Calculated volume per atom and effective electron mass of crystals that contain caesium

In the table below, 7 crystals that contain caesium are listed together with their volume per atom and effective electron mass, which were calculated with PBE using VASP.

| crystal | volume per atom (Å³) | electron mass (mₑ) |
|---|---|---|
| Cs12BiSb3 (Pm-3m) | 51.8 | 0.1 |
| Cs2Pb2I3Cl3 (P-4m2) | 45.5 | 0.5 |
| CsCl (CsCl type) | 37.2 | 0.4 |
| CsAu2Br3 (Cmcm) | 36.4 | 0.4 |
| Cs4TiSnI12 (R-3m) | 47.3 | 0.4 |
| CsPbI2Br (P4/mmm) | 49.5 | 0.2 |
| CsRbKScH6 (F-43m) | 20.1 | 0.8 |

For most entries, a larger effective electron mass is accompanied by a smaller volume per atom. An exception is found in Cs2Pb2I3Cl3 and CsAu2Br3: Cs2Pb2I3Cl3 has the larger effective electron mass of the two (0.5 mₑ against 0.4 mₑ), yet its volume per atom is larger than that of CsAu2Br3 (45.5 Å³ against 36.4 Å³). For the 3 crystals that contain iodine, the mean volume per atom is 47.4 Å³. For the remaining crystals it is 36.4 Å³. The volume per atom ranges from 20.1 Å³ for CsRbKScH6 to 51.8 Å³ for Cs12BiSb3.